For 11 crystals of space group P6_3mc, band gaps were calculated with TPSS in VASP. The table sums up what came out. We did not relax the structures in this step. That had already been done with PBEsol. Unlike the other columns, mean atomic mass follows from the chemical formula alone.

```
crystal  band gap (eV)  mean atomic mass (u)
KHgAs            0.000                104.87
WC               0.000                 97.93
ZnTe             1.590                 96.49
ZnHgS2           0.603                 82.52
KSnAs            0.579                 77.58
SiGe3            0.248                 61.49
KZnAs            0.225                 59.80
TaSiC2           0.000                 58.26
HfSiC2           1.041                 57.65
NbSiC2           0.000                 36.25
AlGa2N3          2.459                 34.74
```

Knowing the band gap of a crystal here tells you little about its mean atomic mass.